Crystals of space group P3m1: elastic constant C44, Young's modulus and bulk modulus

The table lists the elastic constant C44, Young's modulus and bulk modulus of 10 crystals of space group P3m1, all calculated with EAM in LAMMPS.

| crystal | C44 (GPa) | Young's modulus (GPa) | bulk modulus (GPa) |
|---|---|---|---|
| Co6Ni5Cu | 57.99 | 182.9 | 166.4 |
| Co5Ni4Pt | 59.03 | 171.0 | 177.8 |
| FeCo4Ni | 54.50 | 158.7 | 169.1 |
| Co2Ni2CuPd | 51.42 | 156.6 | 154.7 |
| Fe3Co10Pt | 56.13 | 142.2 | 172.3 |
| Co5CuPt2 | 51.82 | 141.8 | 187.4 |
| CoNiCu3Pt | 45.03 | 140.0 | 148.1 |
| Fe2PdPt | 44.61 | 137.2 | 167.6 |
| Al3Cu4Ag3 | 26.39 | 85.5 | 111.0 |
| TiTaCo | 33.53 | 84.9 | 143.1 |

The highest elastic constant C44 belongs to Co5Ni4Pt, at 59.03 GPa, and the lowest elastic constant C44 to Al3Cu4Ag3, at 26.39 GPa. Sort by Young's modulus and the elastic constant C44 mostly climbs along, though a few crystals step out of line. The trend fails for Co6Ni5Cu and Co5Ni4Pt. Co6Ni5Cu leads in Young's modulus, 182.9 GPa to 171.0 GPa, and yet its elastic constant C44 of 57.99 GPa is lower than the 59.03 GPa of Co5Ni4Pt. Split the table: the 5 crystals that contain nickel average 53.59 GPa in elastic constant C44, the remaining ones 42.50 GPa.